The table covers 9 sheets that contain sulfur. Each row gives minimum direct gap, ionisation energy and electron affinity as calculated with PBEsol, using GPAW. These values use structures that I first relax with PBE+D3(BJ).

| crystal | form | minimum direct gap (eV) | ionisation energy (eV) | electron affinity (eV) |
|---|---|---|---|---|
| ScInS3 | single layer | 0.82 | 6.544 | 5.87 |
| ZrHfS4 | single layer | 1.03 | 6.361 | 5.35 |
| HfS2 | 5 layers | 1.75 | 6.240 | 5.33 |
| MoS2 | single layer | 1.78 | 6.022 | 4.24 |
| HfPtS4 | single layer | 1.04 | 5.981 | 5.25 |
| Hf3Se2S4 | 2 layers | 0.83 | 5.861 | 5.20 |
| HfSeS | parallel, S over S | 1.39 | 5.716 | 5.22 |
| Hf2Se3S | 3 layers | 0.35 | 5.556 | 5.27 |
| WS2 | turned 180°, S over a hollow | 1.94 | 5.342 | 3.92 |

Of all the crystals here, ScInS3 comes out with the largest electron affinity (5.87 eV), while WS2 has the smallest (3.92 eV). Crystals with a higher ionisation energy mostly have a larger electron affinity as well, though not without exception. MoS2 and Hf2Se3S go against this: MoS2 has the higher ionisation energy (6.022 eV against 5.556 eV), yet its electron affinity is smaller, 4.24 eV against 5.27 eV.